This table gives band gaps for 17 crystals that contain aluminium. None of these values are measured. They come from HSE06 calculations carried out in PySCF 2.15.1. All structures used here were first relaxed with PBE. The mean atomic mass is included for reference. It is fixed by the formula, not computed.

```
crystal            band gap (eV)  mean atomic mass (u)
AlGa2Sb3 (P3m1)             0.62                 88.62
AlCuS2 (I-42d)              2.67                 38.66
Al2SeS (Pmn2_1)             2.46                 41.25
Al4Sb3As (Amm2)             1.02                 68.52
AlCl3 (R-3c)                4.36                 33.33
AlGaIn2N4 (Pm)              1.65                 47.80
Al4SbAsP2 (P-42m)           1.20                 45.82
AlN (NiAs type)             6.10                 20.49
AlBN2 (P-4m2)               4.39                 16.45
ScAlGaInN4 (Pm)             2.97                 39.06
Al2InN3 (P3m1)              2.21                 35.13
Al2CS (P3m1)                2.57                 24.51
AlCl3 (ReO3 type)           1.73                 33.33
AlN (WC type)               1.15                 20.49
LiAlC (P6_3/mmc)            2.53                 15.31
Al2SbP (R3m)                0.95                 51.67
Al2InP3 (P3m1)              2.02                 43.62
```

Crystals with a larger band gap mostly have a lower mean atomic mass, though this is a tendency and not a strict rule. ScAlGaInN4 and AlN (WC type) go against this trend. ScAlGaInN4 has the larger band gap of the two (2.97 eV against 1.15 eV), yet its mean atomic mass (39.06 u) is higher than that of AlN (WC type) (20.49 u). The same kind of deviation appears when AlCl3 (R-3c) is compared with LiAlC. The band gap is larger for AlCl3 (R-3c) than for LiAlC, at 4.36 eV and 2.53 eV respectively, whereas the mean atomic mass is higher for AlCl3 (R-3c) than for LiAlC, at 33.33 u against 15.31 u. The mean band gap is 0.95 eV for the 4 crystals that contain antimony and 2.83 eV for all others. Of all the crystals listed, AlN (NiAs type) has the largest band gap, at 6.10 eV. The smallest value belongs to AlGa2Sb3, at 0.62 eV.